The table below lists the mean nearest-neighbour distance and surface energy of 15 films with (100) faces, all calculated with PET-OMat-S in UPET 0.3.1.

```
crystal         crystal structure    film  mean nearest-neighbour distance (Å)  surface energy (J/m²)
Ti2In5(100)                P4/mbm   5.0 Å                                2.886                    1.0
SrNiAgAs2(100)              I-4m2   6.4 Å                                2.619                    0.6
PtRu(100)                  Pmn2_1   6.8 Å                                2.599                    2.5
TiVSi2(100)                  Immm   5.1 Å                                2.546                    1.8
AlCo2Pt(100)               I4/mmm   9.1 Å                                2.534                    2.0
Ga5Sb3As2(100)               Imm2   4.2 Å                                2.523                    0.4
Ga3SbAs2(100)                Imm2   8.3 Å                                2.508                    0.5
HfNiSiGe(100)              Pmn2_1   3.9 Å                                2.432                    1.2
Ni2Pd(100)                   Immm   4.0 Å                                2.432                    1.9
NiGe(100)                    Pnma  10.7 Å                                2.372                    1.6
TiCoSi(100)                  Pnma   9.1 Å                                2.336                    2.6
CoNi2Si6(100)              I4/mmm   5.7 Å                                2.316                    1.5
NiIrSi2(100)               Pmn2_1   3.5 Å                                2.252                    1.7
Sr2ZrTiO6(100)               I4/m   8.5 Å                                2.065                    1.0
LaNiBN(100)                P4/nmm   5.6 Å                                1.850                    1.4
```

The surface energy does not follow the mean nearest-neighbour distance in any obvious way in this set. AlCo2Pt(100) and Ga3SbAs2(100) have nearly the same mean nearest-neighbour distance (2.534 Å and 2.508 Å), but their surface energy differs clearly: 2.0 J/m² against 0.5 J/m².